**Calculated band gap, formation energy, volume per atom and effective hole mass of crystals that contain indium**

For 14 crystals that contain indium, the band gap, formation energy, volume per atom and effective hole mass were computed with rev-vdW-DF2 using CP2K, and the results are collected in the following table.

\begin{tabular}{lrrrr}
\hline
crystal & band gap (eV) & formation energy (eV/atom) & volume per atom (Å³) & hole mass (mₑ) \\
\hline
Sc6Al3GaIn2N12 (P-1) & 1.38 & -1.3462 & 10.832 & 0.690 \\
Y3Al2InN6 (P31m) & 1.10 & -1.2745 & 15.204 & 2.301 \\
ScInN2 (Amm2) & 0.81 & -0.9623 & 12.264 & 0.664 \\
LiInSeS (I2\_12\_12\_1) & 1.71 & -0.9569 & 24.741 & 0.482 \\
ScInN2 (R3m) & 0.88 & -0.9313 & 15.274 & 0.514 \\
Al2Ga3InN6 (P31m) & 1.92 & -0.8396 & 11.978 & 0.468 \\
YAl2In3N6 (Cm) & 0.85 & -0.7614 & 14.382 & 1.141 \\
ZnAlInSe4 (I-4) & 1.34 & -0.7023 & 25.801 & 0.307 \\
ZnIn2Se4 (I-4) & 0.81 & -0.5568 & 27.563 & 0.214 \\
AlInTe2 (P-6m2) & 0.59 & -0.3571 & 34.469 & 0.224 \\
AlGaIn2Te4 (P3m1) & 0.39 & -0.3414 & 34.328 & 0.161 \\
Al3GaInSb5 (Cm) & 0.41 & -0.1609 & 31.301 & 0.085 \\
Al3In2Sb5 (Imm2) & 0.34 & -0.1486 & 32.511 & 0.292 \\
InBN2 (R3m) & 0.33 & 0.0508 & 10.788 & 0.217 \\
\hline
\end{tabular}

An inverse relation between formation energy and effective hole mass is observed: a higher formation energy mostly goes with a smaller effective hole mass. A counterexample is YAl2In3N6, whose formation energy (-0.7614 eV/atom) is higher than that of LiInSeS (-0.9569 eV/atom) but whose effective hole mass (1.141 mₑ) is larger than the value for LiInSeS (0.482 mₑ). A mean effective hole mass of 0.856 mₑ is obtained for the 7 crystals that contain nitrogen, compared with 0.252 mₑ for the others.